### Calculated birefringence, maximum zone-centre phonon frequency without LO shift, minimum optical phonon frequency and refractive index of crystals that contain germanium

This table gives the birefringence, maximum zone-centre phonon frequency without LO shift, minimum optical phonon frequency and refractive index of 7 crystals that contain germanium, as obtained from PBEsol calculations carried out in VASP.

| crystal | structure | birefringence, extraordinary less ordinary index | max. phonon at Γ, no LO shift (cm⁻¹) | min. optical phonon at Γ (cm⁻¹) | long-wavelength refractive index |
|---|---|---|---|---|---|
| Si5GeC6 | P31m | 0.0648 | 838.9 | 219 | 2.707 |
| SiGeS4 | I-4 | 0.0508 | 522.6 | 103 | 2.422 |
| GeO2 | P6_222 | 0.0111 | 1005.5 | -110 | 1.666 |
| LiGePO4 | I-4 | 0.0075 | 959.0 | -64 | 1.869 |
| Hf3GeO8 | P-43m | 0.0000 | 734.0 | 110 | 2.227 |
| Ge3N4 | Fd-3m | 0.0000 | 825.8 | 150 | 2.619 |
| Ba2GeO4 | I4/mmm | -0.0218 | 518.1 | 103 | 2.134 |

In most cases, a higher refractive index goes together with a higher minimum optical phonon frequency. A comparison of SiGeS4 with Hf3GeO8 runs against this tendency: SiGeS4 has a higher refractive index (2.422 against 2.227), and yet its minimum optical phonon frequency, 103 cm⁻¹, is lower than the 110 cm⁻¹ of Hf3GeO8. The mean refractive index is 1.974 for the 4 crystals that contain oxygen and 2.583 for all other entries.

A negative frequency in this table is to be read as an imaginary one. This indicates that the structure, as given, is not a stable form.